## Table of volume per atom, maximum zone-centre phonon frequency without LO shift and minimum optical phonon frequency for crystals of space group P4_2/mmc

The table below gives calculated volume per atom, maximum zone-centre phonon frequency without LO shift and minimum optical phonon frequency for 12 crystals of space group P4_2/mmc, obtained with PBEsol as implemented in the unnamed code.

| crystal | volume per atom (Å³) | max. phonon at Γ, no LO shift (cm⁻¹) | min. optical phonon at Γ (cm⁻¹) |
|---|---|---|---|
| NiO | 9.6 | 671.21 | 216 |
| CoO | 9.2 | 620.57 | 200 |
| PdO | 12.3 | 602.33 | 157 |
| PtO | 12.7 | 634.08 | 136 |
| PtSe | 21.3 | 284.73 | 90 |
| Ti2AlW | 15.6 | 323.80 | 59 |
| TaPtMo2 | 15.8 | 269.50 | 39 |
| Ta2AlW | 16.4 | 324.58 | -37 |
| KPbAs | 34.5 | 301.78 | -118 |
| LiPbAs | 27.2 | 530.91 | -138 |
| BaSrHfPbO6 | 14.7 | 778.56 | -167 |
| BaSrHfTiO6 | 13.1 | 849.05 | -266 |

On the whole, maximum zone-centre phonon frequency without LO shift and volume per atom move in opposite directions: where the maximum zone-centre phonon frequency without LO shift is higher, the volume per atom tends to be smaller. The trend does not hold for BaSrHfTiO6 and CoO. Although BaSrHfTiO6 has the higher maximum zone-centre phonon frequency without LO shift of the two (849.05 cm⁻¹ versus 620.57 cm⁻¹), its volume per atom of 13.1 Å³ is larger than that of CoO (9.2 Å³). Across the set, volume per atom ranges from 9.2 Å³ for CoO to 34.5 Å³ for KPbAs. Negative values in the table of phonon frequencies denote imaginary frequencies, which indicate that the structure is not stable in this form.